**Calculated formation energy, density and volume per atom of crystals of four elements**

Here are the formation energy, density and volume per atom of 7 crystals of four elements, as obtained from PBEsol calculations with GPAW. The mean atomic mass follows from the formula alone and was not computed.

```
crystal             formation energy (eV/atom)  density (g/cm³)  mean atomic mass (u)  volume per atom (Å³)
HfVWC2 (R3m)                           −0.4551            12.25                 87.46                  11.9
CoNiSiGe (Pm)                          −0.4594             7.35                 54.59                  12.3
Ni6Pd2SiGe7 (Pm)                       −0.4211             8.37                 68.84                  13.7
Ca2NbBiO6 (P4/mmm)                     −2.1633             5.44                 47.80                  14.6
Pt10Si2SnPb (Pmmm)                     −0.4738            17.31                166.63                  16.0
Cu5PdAs2P2 (Fmm2)                       0.0438             6.50                 63.59                  16.3
NiAgAu2Sn4 (P2/m)                      −0.1871            10.32                129.42                  20.8
```

Pt10Si2SnPb has the highest density in the table at 17.31 g/cm³, and Ca2NbBiO6 the lowest density at 5.44 g/cm³. There is a tendency for the density to be higher where the mean atomic mass is higher. An exception to this is Cu5PdAs2P2 compared with CoNiSiGe. Its mean atomic mass is higher (63.59 u against 54.59 u), and still its density (6.50 g/cm³) is lower than that of CoNiSiGe (7.35 g/cm³). Comparing Cu5PdAs2P2 with CoNiSiGe, the mean atomic mass favours Cu5PdAs2P2, yet CoNiSiGe is denser. The atoms of Cu5PdAs2P2 occupy 16.3 Å³ each, against 12.3 Å³ in CoNiSiGe, and since density is mass per atom over volume per atom, this accounts for the result. These results do not establish that all the crystals can be made, and some of them have only been described on paper.